In this example we consider 10 crystals of four elements. For each of them the shear modulus, maximum zone-centre phonon frequency without LO shift and bulk modulus were calculated at the PET-MAD-S 1.6+D3(BJ) level using UPET, and the results are collected in the following table.

```
crystal            shear modulus (GPa)  max. phonon at Γ, no LO shift (cm⁻¹)  bulk modulus (GPa)
LiBiTeO6 (Imma)                  63.00                                841.70                87.5
CaMgZn4As4 (P2/m)                32.66                                234.07                65.7
Zn2Hg2SeS3 (R3m)                 19.40                                326.04                62.6
GaCuTeS (R3m)                    27.95                                386.91                60.2
In6Sb2As3P (Pmm2)                24.35                                296.87                54.5
MgScS2I (I-4m2)                  17.39                                369.42                53.6
GaIn4Sb4P (Cm)                   23.65                                300.00                48.8
AlAuSeS (Cc)                     18.72                                440.39                33.6
ZrHf2Se4S2 (Cm)                  21.38                                297.42                33.6
BiSb3Te3Se3 (Pm)                 17.84                                184.30                29.8
```

Of the crystals in the table, LiBiTeO6 has the highest shear modulus, 63.00 GPa, and MgScS2I has the lowest, 17.39 GPa. Broadly speaking, the shear modulus increases with the bulk modulus in this set, so that a higher bulk modulus generally means a higher shear modulus. Not every crystal fits this picture. For MgScS2I the bulk modulus is 53.6 GPa, which is higher than the 33.6 GPa of ZrHf2Se4S2, but for ZrHf2Se4S2 the shear modulus is 21.38 GPa, and that of MgScS2I, 17.39 GPa, is lower. Averaged over the 3 crystals that contain tellurium, the shear modulus comes to 36.26 GPa, compared with 22.51 GPa for the others.